Below you will find 12 crystals that contain zirconium, together with their Fermi velocity and density. These numbers were calculated using VASP 6.6.1 and rev-vdW-DF2.

```
crystal  structure  mean Fermi velocity (×10⁵ m/s)  density (g/cm³)
ZrMoN2       P-3m1                           3.536            8.084
ZrNbN2      P4/mmm                           8.292            7.699
ZrCu        P4/nmm                           4.877            7.446
ZrN      rock salt                          10.046            7.280
ZrPbSeC        R3m                           2.530            6.940
ZrC      rock salt                           5.596            6.622
ZrTe2    CdI2 type                           4.822            6.448
ZrBeTeC        R3m                           3.698            5.973
ZrTeSe        P3m1                           3.919            5.973
ZrSiSnC        R3m                           3.719            5.907
ZrS      rock salt                           8.001            5.793
ZrTiC          R3m                           3.184            5.599
```

The highest Fermi velocity in this table is that of ZrN, 10.046 ×10⁵ m/s, while the lowest is that of ZrPbSeC, 2.530 ×10⁵ m/s. There is no clear link between the density and the Fermi velocity among these crystals.